The table below lists the bulk modulus, Debye temperature and mean nearest-neighbour distance of 13 crystals that contain magnesium, all calculated with HSE06 in VASP 6.6.1.

| crystal | structure | bulk modulus (GPa) | elastic Debye temperature (K) | mean nearest-neighbour distance (Å) |
|---|---|---|---|---|
| MgAl2O4 | spinel | 203.53 | 858.4 | 1.919 |
| MgGa2O4 | spinel | 188.54 | 619.9 | 1.978 |
| MgZnO2 | P3m1 | 135.66 | 499.5 | 1.976 |
| LiMgAs | half-Heusler | 50.78 | 443.8 | 2.667 |
| MgS | zinc blende | 59.93 | 378.5 | 2.450 |
| MgSiAs2 | I-42d | 66.79 | 349.7 | 2.421 |
| MgGeAsP | I2_12_12_1 | 66.70 | 349.5 | 2.414 |
| Li2Mg2BiAs | P-4m2 | 42.16 | 314.0 | 2.753 |
| Mg4TeS3 | Cm | 51.70 | 298.0 | 2.492 |
| MgCdS2 | P-4m2 | 59.77 | 277.6 | 2.477 |
| MgSnAs2 | I-42d | 53.99 | 265.4 | 2.614 |
| Mg4Te3S | Cm | 40.63 | 218.1 | 2.627 |
| MgTe | wurtzite | 37.25 | 194.4 | 2.795 |

Of the crystals in the table, MgAl2O4 has the highest bulk modulus, 203.53 GPa, and MgTe has the lowest, 37.25 GPa. Crystals with a higher bulk modulus mostly have a smaller mean nearest-neighbour distance, although this is a tendency rather than a strict rule. The tendency does not hold for MgGa2O4 and MgZnO2. The bulk modulus of MgGa2O4 is higher, 188.54 GPa against 135.66 GPa, but its mean nearest-neighbour distance, 1.978 Å, is larger than that of MgZnO2, 1.976 Å. The 3 crystals that contain oxygen have a mean bulk modulus of 175.91 GPa, the others one of 52.97 GPa.